Using PBEsol in FLEUR MaX-R8.1, band gaps were calculated for 8 crystals that contain bismuth, and the table gives the results. The crystal structures were relaxed beforehand with another method, r2SCAN. The column of mean atomic mass follows from the formula alone.

```
crystal,structure,mean atomic mass (u),band gap (eV)
BaBiAsO6,P312,57.47,1.78
Ti3Bi4O12,I4/mmm,61.66,1.49
Cd2BiSbO6,R3,65.16,1.70
LiBiS2,P4/mmm,70.01,0.00
V2Fe2BiSb,P-4m2,90.72,0.26
Nb6BiSb,Pm-3,111.02,0.00
In2Ni3Bi2,C2/m,117.67,0.00
SrCd2Bi2,P-3m1,146.08,0.00
```

On average, the band gap is 1.66 eV for the 3 crystals that contain oxygen and 0.05 eV for the others. A tendency is clear: where the band gap is larger, the mean atomic mass is mostly lower. Compare Cd2BiSbO6 with Ti3Bi4O12: Cd2BiSbO6 has the larger band gap, 1.70 eV against 1.49 eV, and still its mean atomic mass (65.16 u) is higher than that of Ti3Bi4O12 (61.66 u). With PBEsol, calculated band gaps usually come out smaller than measured values.